The minimum direct gaps of 9 crystals that contain indium are shown below. They were computed with GPAW 26.7.0 at the SCAN level. The calculations used structures relaxed beforehand with PBEsol. The mean atomic mass is not a calculated result. It follows from the chemical formula.

| crystal | structure | mean atomic mass (u) | minimum direct gap (eV) |
|---|---|---|---|
| AlGa2In3P6 | P3m1 | 58.06 | 1.134 |
| Ga3In3As4P2 | Cm | 76.27 | 0.269 |
| Al3Ga3In2N8 | Pm | 39.49 | 1.484 |
| TaInC2 | P6_3mc | 79.95 | 1.284 |
| In2BP3 | I-4m2 | 55.56 | 0.579 |
| Al2InSbAs2 | P3m1 | 73.40 | 0.652 |
| AlInO3 | R3 | 37.96 | 3.156 |
| Ga2InP3 | I-4m2 | 57.86 | 1.628 |
| Al2InN3 | P-3m1 | 35.13 | 3.454 |

The minimum direct gap and the mean atomic mass tend to move in opposite directions. A larger minimum direct gap usually goes with a lower mean atomic mass. The tendency does not hold for TaInC2 and In2BP3. The minimum direct gap of TaInC2 is larger: 1.284 eV against 0.579 eV. But its mean atomic mass is higher: 79.95 u against 55.56 u.

The smallest minimum direct gap is found for Ga3In3As4P2, with 0.269 eV. The largest is found for Al2InN3, with 3.454 eV. The mean minimum direct gap is 0.902 eV for the 4 crystals that contain phosphorus. It is 2.006 eV for the rest. Whether all of these crystals can be made is not shown by such calculations. Some of them exist only on paper.